The table below lists the mean nearest-neighbour distance and minimum direct gap of 7 crystals that contain selenium, calculated with LDA+U in the unnamed code. The mean atomic mass needs no calculation, since the formula alone fixes it.

```
crystal,structure,mean nearest-neighbour distance (Å),mean atomic mass (u),minimum direct gap (eV)
Zn2SeS,P3m1,2.3335,60.4,1.6
Zn4Se3S,R3m,2.3700,66.3,1.4
Mg2SeS,P3m1,2.4535,39.9,2.8
Mg4Se3S,R3m,2.4938,45.8,2.6
Cd2SeS,P3m1,2.5209,84.0,0.6
Cd4Se3S,R3m,2.5589,89.8,0.4
CsLiMoSe4,F-43m,2.5938,78.8,1.2
```

The minimum direct gap ranges from 0.4 eV for Cd4Se3S up to 2.8 eV for Mg2SeS. In this table, the mean atomic mass runs against the minimum direct gap step by step: one order is exactly the reverse of the other throughout.